All 13 crystals of two elements in the table were run through VASP 6.6.1 with rSCAN to obtain their minimum direct gap and formation energy.

```
crystal    structure  minimum direct gap (eV)  formation energy (eV/atom)
SiGe        wurtzite                     0.76                      0.0392
SiGe            Imm2                     0.64                      0.0199
Ge3N4         P6_3/m                     2.64                     -0.2182
AlSb     zinc blende                     1.95                     -0.2738
CdSe2           Pa-3                     1.18                     -0.4500
CdO2            Pa-3                     1.91                     -0.7007
SiO2        fluorite                     2.65                     -1.7352
SnO2            Pbca                     1.99                     -1.9088
SiO2          rutile                     6.48                     -2.9359
SiO2            Ima2                     6.67                     -3.0580
TiO2        fluorite                     2.22                     -3.1151
TiO2            Pnma                     3.69                     -3.3090
TiO2        I4_1/amd                     2.85                     -3.3882
```

On the whole, minimum direct gap and formation energy move in opposite directions. Where the minimum direct gap is larger, the formation energy is mostly lower. Not every pair follows the tendency. The minimum direct gap of Ge3N4 is larger than that of CdO2 (2.64 eV versus 1.91 eV), while its formation energy of -0.2182 eV/atom is higher than the -0.7007 eV/atom of CdO2.

SiGe (wurtzite) has the highest formation energy of the set, 0.0392 eV/atom, while the lowest formation energy is that of TiO2 (I4_1/amd), -3.3882 eV/atom. With almost equal minimum direct gap, 2.64 eV for Ge3N4 and 2.65 eV for SiO2 (fluorite), the two still end up far apart in formation energy, at -0.2182 eV/atom and -1.7352 eV/atom. Those that contain oxygen, 8 in number, average a formation energy of -2.5189 eV/atom. For the other crystals the mean is -0.1766 eV/atom.